**Calculated ionisation energy, minimum direct gap and electron affinity of films with (110) faces**

For 7 films with (110) faces, the ionisation energy, minimum direct gap and electron affinity were calculated with PBEsol+D3(BJ) using PySCF 2.15.1. The results are tabulated below. The geometries came from an earlier relaxation with PBE.

| crystal | crystal structure | film | ionisation energy (eV) | minimum direct gap (eV) | electron affinity (eV) |
|---|---|---|---|---|---|
| CdTe(110) | – | 9 Å, Te at the surface | 4.850 | 1.39 | 3.46 |
| AlSb(110) | zinc blende | 8.8 Å | 4.881 | 1.23 | 4.18 |
| InP(110) | zinc blende | 12.6 Å | 5.208 | 0.96 | 4.25 |
| Cd2TeSe(110) | – | 9 Å, Se at the surface | 5.512 | 1.04 | 4.47 |
| Cd2TeS(110) | – | 9 Å, S at the surface | 5.524 | 0.86 | 4.66 |
| InAgSe2(110) | I-42d | 6.6 Å | 5.700 | 1.29 | 4.41 |
| KBH4(110) | F-43m | 9.4 Å | 6.492 | 5.34 | 1.15 |

The minimum direct gap mostly fell as the electron affinity rose across the table. Against this, Cd2TeSe(110) had a larger electron affinity than InP(110) (4.47 eV and 4.25 eV), while its minimum direct gap was larger (1.04 eV and 0.96 eV). The largest electron affinity in the table belonged to Cd2TeS(110) (4.66 eV), the smallest to KBH4(110) (1.15 eV).